## Minimum direct gap, mean nearest-neighbour distance, surface energy and ionisation energy of films with (001) faces

Here are calculated values for 9 films with (001) faces, covering minimum direct gap, mean nearest-neighbour distance, surface energy and ionisation energy, obtained with PBE using VASP 6.6.1.

| crystal | crystal structure | film | minimum direct gap (eV) | mean nearest-neighbour distance (Å) | surface energy (J/m²) | ionisation energy (eV) |
|---|---|---|---|---|---|---|
| AlPO4(001) | P2_1 | 4.5 Å | 5.54 | 1.5771 | 0.45 | 8.2 |
| SiO2(001) | rutile | 8.1 Å | 2.41 | 1.7046 | 2.48 | 6.8 |
| MgSiO3(001) | C2/m | 16.7 Å | 2.66 | 1.7066 | 1.45 | 6.0 |
| MgGeO3(001) | C2/m | 17.8 Å | 2.55 | 1.8730 | 0.86 | 7.2 |
| HfO2(001) | rutile | 6.4 Å | 4.22 | 1.9500 | 1.52 | 6.4 |
| ScInO3(001) | C2/m | 13.3 Å | 2.62 | 2.0996 | 0.71 | 6.4 |
| YN(001) | rock salt | 4.9 Å | 0.65 | 2.2665 | 0.95 | 2.9 |
| PbS(001) | rock salt | 18.0 Å | 1.15 | 2.7879 | 0.15 | 4.5 |
| SnTe(001) | rock salt | 12.8 Å | 0.53 | 2.9864 | 0.13 | 4.1 |

- Of all the entries, SnTe(001) shows the largest mean nearest-neighbour distance (2.9864 Å) and AlPO4(001) the smallest (1.5771 Å).
- The ionisation energy and the mean nearest-neighbour distance broadly run against each other here: where the first is higher, the second is usually smaller.
- One pair that goes against the trend is HfO2(001) and MgSiO3(001). The ionisation energy is 6.4 eV for HfO2(001) and 6.0 eV for MgSiO3(001), while the mean nearest-neighbour distance is 1.9500 Å and 1.7066 Å, so the mean nearest-neighbour distance of HfO2(001) is larger despite its higher ionisation energy.